Single layers, calculated effective electron mass, effective hole mass and mean nearest-neighbour distance

Values of effective electron mass, effective hole mass and mean nearest-neighbour distance for 7 single layers are given below. They were calculated with VASP 6.6.1 at the PBE level.

| crystal | electron mass (mₑ) | hole mass (mₑ) | mean nearest-neighbour distance (Å) |
|---|---|---|---|
| Bi3SbTe3S3 | 0.114 | 0.3 | 2.92 |
| LaBiS2O | 0.121 | 0.1 | 2.53 |
| Bi3Sb3Se5S4 | 0.136 | 1.4 | 2.76 |
| WSe2 | 0.335 | 0.4 | 2.55 |
| Mo2TeSe3 | 0.630 | 0.7 | 2.57 |
| PdPtTe2Se2 | 0.761 | 0.8 | 2.51 |
| Pd2Pt2TeSe4S3 | 1.327 | 1.1 | 2.34 |

Bi3SbTe3S3 and Pd2Pt2TeSe4S3 mark the two ends of the mean nearest-neighbour distance range. The value is 2.92 Å for Bi3SbTe3S3 and 2.34 Å for Pd2Pt2TeSe4S3. In most cases, the crystal with the larger effective electron mass has the smaller mean nearest-neighbour distance. Compare Mo2TeSe3 with LaBiS2O. The effective electron mass is 0.630 mₑ for Mo2TeSe3 and 0.121 mₑ for LaBiS2O. The mean nearest-neighbour distance is 2.57 Å for Mo2TeSe3 and 2.53 Å for LaBiS2O, so Mo2TeSe3 has the larger mean nearest-neighbour distance despite its larger effective electron mass.